Transverse speed of sound, longitudinal speed of sound, elastic constant C12 and mean nearest-neighbour distance in a set of crystals of space group I4/mmm

Below are the transverse speed of sound, longitudinal speed of sound, elastic constant C12 and mean nearest-neighbour distance of 16 crystals of space group I4/mmm. They were calculated with SevenNet-0. The program was SevenNet.

```
crystal	transverse speed of sound (km/s)	longitudinal speed of sound (km/s)	C12 (GPa)	mean nearest-neighbour distance (Å)
Sc3In2N5	4.10	7.4	99.9	2.2709
HfTi2N3	3.83	7.3	302.4	2.1265
Nb2S5	2.92	6.3	81.1	2.3303
Mg4CuS5	3.28	6.1	41.5	2.5384
Sr4P2O	2.63	4.7	28.2	2.6970
Co2NiPt	2.05	4.6	186.9	2.5735
NbW2	1.60	4.5	250.3	2.7453
FeNi2	2.23	4.5	60.0	2.4428
ThRu2Ge2	1.74	4.2	112.4	2.6305
Sr4As2O	2.08	3.9	24.0	2.7599
ThOs2Ge2	1.32	3.6	116.3	2.6430
Sr4Sb2O	1.84	3.6	24.1	2.8643
Sn4PbTe4Se	1.77	3.1	40.0	3.1393
Sr4Bi2O	1.52	3.0	24.0	2.8920
Cs2Sn2BrCl5	1.40	2.9	21.4	3.0622
CsRb3I2Br2	0.92	2.1	4.9	3.6275
```

As a rule, a higher longitudinal speed of sound goes with a higher transverse speed of sound in this table. NbW2 and Sr4Sb2O go against this tendency. The longitudinal speed of sound of NbW2 is higher, at 4.5 km/s against 3.6 km/s. Yet its transverse speed of sound is lower, at 1.60 km/s against 1.84 km/s. Going down the group in Sr4P2O 2.63 km/s, Sr4As2O 2.08 km/s, Sr4Sb2O 1.84 km/s, Sr4Bi2O 1.52 km/s, the transverse speed of sound decreases step by step.